### Crystals of space group P-3m1 and their calculated minimum direct gap and minimum optical phonon frequency

What you see in the table are the minimum direct gap and minimum optical phonon frequency of 10 crystals of space group P-3m1, calculated with rev-vdW-DF2 using CP2K 2026.2. Keep in mind that the mean atomic mass comes from the formula, not from the calculations.

```json
[
  {"crystal": "GeSb4Te7", "minimum direct gap (eV)": 0.16, "min. optical phonon at Γ (cm⁻¹)": 15.5, "mean atomic mass (u)": 121},
  {"crystal": "Cd2Bi2Se5", "minimum direct gap (eV)": 0.24, "min. optical phonon at Γ (cm⁻¹)": 28.7, "mean atomic mass (u)": 115},
  {"crystal": "Ge2Sb2Te5", "minimum direct gap (eV)": 0.38, "min. optical phonon at Γ (cm⁻¹)": 32.4, "mean atomic mass (u)": 114},
  {"crystal": "Ba2Bi2Se5", "minimum direct gap (eV)": 0.45, "min. optical phonon at Γ (cm⁻¹)": 25.4, "mean atomic mass (u)": 121},
  {"crystal": "Sr2Bi2Se5", "minimum direct gap (eV)": 0.58, "min. optical phonon at Γ (cm⁻¹)": 27.4, "mean atomic mass (u)": 110},
  {"crystal": "Hf3Se2S4", "minimum direct gap (eV)": 0.94, "min. optical phonon at Γ (cm⁻¹)": -25.9, "mean atomic mass (u)": 91},
  {"crystal": "PtSnSe2S2", "minimum direct gap (eV)": 1.01, "min. optical phonon at Γ (cm⁻¹)": 25.5, "mean atomic mass (u)": 89},
  {"crystal": "Pt2SnS6", "minimum direct gap (eV)": 1.08, "min. optical phonon at Γ (cm⁻¹)": 27.9, "mean atomic mass (u)": 78},
  {"crystal": "PtSnS4", "minimum direct gap (eV)": 1.29, "min. optical phonon at Γ (cm⁻¹)": 29.2, "mean atomic mass (u)": 74},
  {"crystal": "HfSnS4", "minimum direct gap (eV)": 1.60, "min. optical phonon at Γ (cm⁻¹)": 33.6, "mean atomic mass (u)": 71}
]
```

In general, a higher mean atomic mass comes with a smaller minimum direct gap in this table, with some exceptions. Not every pair fits. For Ba2Bi2Se5 the mean atomic mass is 121 u and for Cd2Bi2Se5 it is 115 u, so Ba2Bi2Se5 is ahead there. Its minimum direct gap, however, is larger: 0.45 eV for Ba2Bi2Se5, 0.24 eV for Cd2Bi2Se5. For the 5 crystals that contain sulfur, the minimum direct gap averages 1.18 eV, compared with 0.36 eV for the remaining ones. The minimum direct gap spans from 0.16 eV for GeSb4Te7 up to 1.60 eV for HfSnS4. A quick reading rule for phonon tables like this one is that negative means imaginary. An imaginary frequency, in turn, means the structure is not stable in the form we gave it.